The rows hold 14 crystals that contain indium. Their minimum optical phonon frequencies are calculated values, obtained with r2SCAN+D3(BJ)-ATM in the unnamed code. Mean atomic mass comes from the formula alone, not from the calculations.

| crystal | structure | mean atomic mass (u) | min. optical phonon at Γ (cm⁻¹) |
|---|---|---|---|
| ScIn5N6 | P31m | 58.6 | 92.85 |
| AlIn5Sb4As2 | Cm | 103.2 | 36.52 |
| InSe | R3m | 96.9 | 40.40 |
| Al5InN6 | P31m | 27.8 | 177.43 |
| InSe | P6_3/mmc | 96.9 | 16.15 |
| YV2InO8 | I-4 | 36.1 | 136.13 |
| GaInSe2 | R3m | 85.6 | 48.69 |
| ScInO3 | R3c | 41.6 | 146.55 |
| InS | P6_3/mmc | 73.4 | 19.87 |
| Ga5InP6 | Cm | 54.1 | 60.29 |
| Ga3InTeSe3 | P3m1 | 86.1 | 16.51 |
| ScInN2 | P3m1 | 46.9 | 127.31 |
| GaIn3BiAs3 | Amm2 | 106.0 | 18.87 |
| Al2InP2N | P3m1 | 40.8 | 65.38 |

Sort the rows by mean atomic mass, and the minimum optical phonon frequency mostly falls. Compare AlIn5Sb4As2 with Ga3InTeSe3. The mean atomic mass is 103.2 u for AlIn5Sb4As2 and 86.1 u for Ga3InTeSe3. The minimum optical phonon frequency is 36.52 cm⁻¹ and 16.51 cm⁻¹. So AlIn5Sb4As2 has the higher mean atomic mass and yet the higher minimum optical phonon frequency. A further exception: InSe (R3m) has a higher mean atomic mass than InS (96.9 u vs. 73.4 u), but its minimum optical phonon frequency is higher (40.40 cm⁻¹ vs. 19.87 cm⁻¹). No crystal in the table exceeds Al5InN6 in minimum optical phonon frequency, at 177.43 cm⁻¹. None falls below InSe (P6_3/mmc), at 16.15 cm⁻¹. ScInO3 and Al2InP2N match in mean atomic mass (41.6 u, 40.8 u) but not in minimum optical phonon frequency (146.55 cm⁻¹, 65.38 cm⁻¹). The mean minimum optical phonon frequency is 122.24 cm⁻¹ for the 3 crystals that contain scandium, and 57.84 cm⁻¹ for the rest.